Exercise: density of states near the Fermi level, outward shift of the neighbours and maximum shift of a host atom across point defects in crystals that contain tantalum

Consider 10 point defects in crystals that contain tantalum. For each of them, density of states near the Fermi level, outward shift of the neighbours and maximum shift of a host atom were calculated with r2SCAN, using VASP, and the results are collected in the table.

| crystal | crystal structure | defect | DOS within 0.4 eV of the Fermi level (states/eV per atom) | mean outward shift of neighbours (Å) | max. shift of a host atom (Å) |
|---|---|---|---|---|---|
| HfTiTa2Si8 | Pm | Si vacancy (site 5 of 8), cell of 23 atoms | 0.3 | -0.08 | 0.40 |
| ZrHfTa2O8 | Pm | Ta vacancy (site 1 of 2), cell of 23 atoms | 0.3 | 0.17 | 0.25 |
| Ta2Nb2CN3 | P3m1 | Ta vacancy (next to 6 N), cell of 31 atoms | 0.3 | 0.09 | 0.15 |
| TiTaAl6 | P4/mmm | Ti vacancy, cell of 31 atoms | 0.3 | -0.01 | 0.11 |
| TaNb3C4 | Pm-3m | C vacancy (next to 4 Nb and 2 Ta), cell of 31 atoms | 0.4 | 0.10 | 0.11 |
| TaW2N3 | R32 | N vacancy, cell of 23 atoms | 0.3 | -0.02 | 0.07 |
| TaIr3 | Cu3Au type | Ir vacancy, cell of 31 atoms | 0.4 | -0.03 | 0.07 |
| TiTaC | P3m1 | Ti-on-Ta antisite, cell of 27 atoms | 0.7 | 0.00 | 0.02 |
| TiTa2C3 | Immm | Ti-on-Ta antisite, cell of 30 atoms | 0.3 | -0.01 | 0.02 |
| TaWMo | I4mm | Mo-on-W antisite, cell of 27 atoms | 0.4 | 0.00 | 0.01 |

Within this table, outward shift of the neighbours and density of states near the Fermi level show no clear relation. At the top of the range stands the Ta vacancy in ZrHfTa2O8, with an outward shift of the neighbours of 0.17 Å. At the bottom stands the Si vacancy in HfTiTa2Si8, with -0.08 Å.